The values in this table were calculated, not taken from elsewhere: band gap and effective electron mass for 12 crystals of three elements, from r2SCAN+D3(BJ) runs in VASP.

```
crystal          structure  band gap (eV)  electron mass (mₑ)
Ca2PbO4               Pbam          1.936                 0.4
Ga3InS4                 Cm          1.744                 0.2
Sr2SeS              P4/mmm          2.721                 0.4
ScSiSe3                R-3          1.475                 0.9
NbCl3O            P4_2/mnm          2.766                 1.1
Mo4Se7S                 Cm          0.969                 0.6
Li3AgBr4             Pm-3m          1.780                 0.3
RbCdCl3   cubic perovskite          2.540                 0.3
NbI2Cl2               Immm          1.189                 1.7
CsK3H4               Pm-3m          2.939                 0.5
AlPSe4                I222          1.611                 0.7
GaSeBr7                 Pc          2.407                 1.7
```

I could not see any clear link between the effective electron mass and the band gap in these results.